Below you will find 6 gadolinium-doped crystals, each with its distance to the site's neighbours and maximum atomic spin moment as calculated in the unnamed code with HSE06.

```
crystal   crystal structure                      defect  mean distance to neighbours (Å)  max. spin moment of an atom (μB)
Bi2SeO2              I4/mmm  Gd-doped, cell of 25 atoms                             2.33                              6.95
BaLaAlS4             P2_1/m  Gd-doped, cell of 28 atoms                             2.84                              7.03
MoP                 WC type  Gd-doped, cell of 36 atoms                             2.59                              7.03
Rh                      fcc  Gd-doped, cell of 27 atoms                             2.73                              7.03
LaCO                   C2/m  Gd-doped, cell of 24 atoms                             2.34                              6.94
TiO2               I4_1/amd  Gd-doped, cell of 30 atoms                             2.22                              6.90
```

The distance to the site's neighbours and the maximum atomic spin moment mostly move together in this table, with a larger distance to the site's neighbours usually meaning a larger maximum atomic spin moment. An example that does not fit is Gd-doped LaCO, whose distance to the site's neighbours of 2.34 Å is larger than the 2.33 Å of Gd-doped Bi2SeO2, while its maximum atomic spin moment, at 6.94 μB, is smaller than the 6.95 μB of Gd-doped Bi2SeO2.